**Mean nearest-neighbour distance, formation energy, electron mean free path at 300 K and density of states near the Fermi level in a set of crystals that contain titanium**

For 16 crystals that contain titanium, the mean nearest-neighbour distance, formation energy, electron mean free path at 300 K and density of states near the Fermi level were calculated with r2SCAN using the unnamed code. The results are collected in the following table.

| crystal | mean nearest-neighbour distance (Å) | formation energy (eV/atom) | electron mean free path at 300 K (nm) | DOS within 0.2 eV of the Fermi level (states/eV per atom) |
|---|---|---|---|---|
| TiWSi2Ge2 (F222) | 2.530 | -0.2207 | 6 | 0.3 |
| Ti2SiN (P6_3/mmc) | 2.226 | -1.3170 | 11 | 0.3 |
| TiNbCN (R3m) | 2.160 | -1.2514 | 4 | 0.3 |
| Ti2CN (Pmmn) | 2.124 | -1.5380 | 8 | 0.3 |
| Ti2TaSi4Ge2 (C222) | 2.564 | -0.4329 | 14 | 0.3 |
| ZrTi3N4 (Pmmm) | 2.129 | -1.8973 | 3 | 0.4 |
| TiGa3 (I4/mmm) | 2.659 | -0.4022 | 13 | 0.3 |
| ZrTiN2 (R3m) | 2.022 | -1.5890 | 4 | 0.4 |
| Ti3TaAl2N2 (P3m1) | 2.273 | -1.1743 | 7 | 0.4 |
| TiTa3N4 (P-6m2) | 2.195 | -1.2420 | 3 | 0.4 |
| TiTa2Si6 (C222) | 2.557 | -0.4983 | 19 | 0.2 |
| TiMoSi4 (P4/mmm) | 2.616 | -0.4092 | 8 | 0.3 |
| Ti2TaC2N (P-3m1) | 2.160 | -1.2816 | 5 | 0.3 |
| Ti2WSi6 (C222) | 2.534 | -0.4694 | 16 | 0.3 |
| Ti3MoN4 (P-6m2) | 2.136 | -1.4048 | 4 | 0.6 |
| Ti3NbAl2N2 (P3m1) | 2.274 | -1.1873 | 6 | 0.4 |

Ordering the crystals by electron mean free path at 300 K shows that the density of states near the Fermi level mostly runs the other way. Those with a longer electron mean free path at 300 K usually have a lower density of states near the Fermi level. Against this tendency, Ti3TaAl2N2 has a longer electron mean free path at 300 K than TiNbCN (7 nm and 4 nm) but a higher density of states near the Fermi level (0.4 states/eV per atom and 0.3 states/eV per atom). For the rest of the table the mean electron mean free path at 300 K is 13 nm, whereas for the 10 crystals that contain nitrogen it is 6 nm.